I calculated the bulk modulus, lattice parameter a, elastic constant C11 and shear modulus of 6 crystals with the rock-salt structure with PBE+SOC, using VASP 6.6.1, and put the results in the table below.

```
crystal  bulk modulus (GPa)  a (Å)  C11 (GPa)  shear modulus (GPa)
GeS                   64.95   5.44        171                   48
MgS                   74.77   5.22        141                   52
MgSe                  61.09   5.51        115                   42
GeSe                  58.68   5.67        159                   44
MgO                  152.46   4.25        275                  120
MgTe                  46.11   5.98         89                   31
```

MgTe has the largest lattice parameter a in the table at 5.98 Å, and MgO has the smallest lattice parameter a at 4.25 Å. In this table the lattice parameter a and the bulk modulus put the crystals in exactly opposite orders. Replacing one element by the next one down its group (MgO 4.25 Å, MgS 5.22 Å, MgSe 5.51 Å, MgTe 5.98 Å) raises the lattice parameter a every time.